## Comparison of crystals that contain titanium by minimum direct gap and effective electron mass

For 9 crystals that contain titanium, the table gives the minimum direct gap and effective electron mass. These are calculated values, obtained with MS2 in VASP 6.6.1. Structures were relaxed with PBEsol first, and the properties were then calculated on those fixed structures with a different method. The mean atomic mass column is derived from the formula and is not a computed property.

```json
[
  {"crystal": "ZrTiSn2O6", "structure": "I4mm", "minimum direct gap (eV)": 2.3, "mean atomic mass (u)": 47, "electron mass (mₑ)": 0.307},
  {"crystal": "HfTiPb2O6", "structure": "P4/mmm", "minimum direct gap (eV)": 2.3, "mean atomic mass (u)": 74, "electron mass (mₑ)": 0.262},
  {"crystal": "BaSrTi2O6", "structure": "P4mm", "minimum direct gap (eV)": 2.6, "mean atomic mass (u)": 42, "electron mass (mₑ)": 0.615},
  {"crystal": "Ba2HfTiO6", "structure": "P4/mmm", "minimum direct gap (eV)": 2.8, "mean atomic mass (u)": 60, "electron mass (mₑ)": 0.639},
  {"crystal": "Sr2HfTiO6", "structure": "P4/mmm", "minimum direct gap (eV)": 2.9, "mean atomic mass (u)": 50, "electron mass (mₑ)": 0.632},
  {"crystal": "Lu2Ti2O7", "structure": "Fd-3m", "minimum direct gap (eV)": 3.0, "mean atomic mass (u)": 51, "electron mass (mₑ)": 0.930},
  {"crystal": "TiSiSn2O8", "structure": "P3m1", "minimum direct gap (eV)": 3.4, "mean atomic mass (u)": 37, "electron mass (mₑ)": 0.779},
  {"crystal": "Hf3TiO8", "structure": "P-43m", "minimum direct gap (eV)": 3.9, "mean atomic mass (u)": 59, "electron mass (mₑ)": 2.190},
  {"crystal": "TiSiO4", "structure": "P6_3mc", "minimum direct gap (eV)": 4.5, "mean atomic mass (u)": 23, "electron mass (mₑ)": 2.977}
]
```

At 2.977 mₑ, TiSiO4 tops the table in effective electron mass, while HfTiPb2O6 sits at the bottom with 0.262 mₑ. Looking down the table, you will see that a larger minimum direct gap mostly comes with a larger effective electron mass, although not in every case. Compare Ba2HfTiO6 with Sr2HfTiO6. The effective electron mass is 0.639 mₑ for Ba2HfTiO6 and 0.632 mₑ for Sr2HfTiO6, so Ba2HfTiO6 has the larger effective electron mass. Even so, its minimum direct gap is smaller: 2.8 eV against 2.9 eV.